The table lists the band gap, electron affinity and ionisation energy of 10 sheets that contain chlorine. All values were calculated with LDA in GPAW 26.7.0. Relaxation of the structures preceded these runs and used rev-vdW-DF2.

```
crystal           form  band gap (eV)  electron affinity (eV)  ionisation energy (eV)
MgCl2         3 layers            5.4                     2.9                     8.2
PbCl2     single layer            2.9                     4.3                     7.2
CrCl3         2 layers            1.5                     5.2                     6.6
NiCl2         4 layers            0.6                     5.9                     6.5
CoIrCl6       2 layers            0.8                     5.6                     6.4
MnCl2         2 layers            1.2                     5.1                     6.3
Ag2ReCl6      2 layers            0.4                     5.9                     6.3
MnGeCl6       2 layers            0.5                     5.6                     6.1
PbHClO        2 layers            2.7                     3.2                     6.0
GeSnPCl   single layer            1.1                     4.5                     5.7
```

The band gap is largest for MgCl2 and smallest for Ag2ReCl6. The two values are 5.4 eV and 0.4 eV. A larger electron affinity usually goes with a smaller band gap in this table. Not all pairs follow the trend. CrCl3 has a larger electron affinity than GeSnPCl (5.2 eV vs. 4.5 eV). Its band gap is larger, though: 1.5 eV vs. 1.1 eV.